### Computed values of minimum optical phonon frequency, maximum zone-centre phonon frequency without LO shift, lattice parameter a and formation energy for crystals of space group Cc

The table below lists the minimum optical phonon frequency, maximum zone-centre phonon frequency without LO shift, lattice parameter a and formation energy of 6 crystals of space group Cc, as calculated with LDA in the unnamed plane-wave code.

| crystal | min. optical phonon at Γ (cm⁻¹) | max. phonon at Γ, no LO shift (cm⁻¹) | a (Å) | formation energy (eV/atom) |
|---|---|---|---|---|
| SrSeS | 68 | 320.6 | 9.05 | -1.47 |
| CaSeS | 68 | 322.5 | 8.90 | -1.41 |
| BaSeS | 57 | 327.6 | 9.21 | -1.50 |
| Ga2InP3 | 66 | 383.2 | 6.77 | -0.34 |
| AlGa2P3 | 82 | 443.8 | 6.62 | -0.48 |
| Ga2BP3 | 100 | 690.4 | 6.21 | -0.33 |

The formation energy is highest for Ga2BP3, with -0.33 eV/atom, and lowest for BaSeS, with -1.50 eV/atom. As a rule, those crystals whose formation energy is higher have a lattice parameter a that is smaller.

Not every pair follows the trend. Ga2InP3, whose formation energy is higher than that of AlGa2P3 (-0.34 eV/atom versus -0.48 eV/atom), has a lattice parameter a of 6.77 Å, which is larger than the 6.62 Å found for AlGa2P3. The 3 crystals that contain sulfur have a mean formation energy of -1.46 eV/atom, compared with -0.38 eV/atom for the others.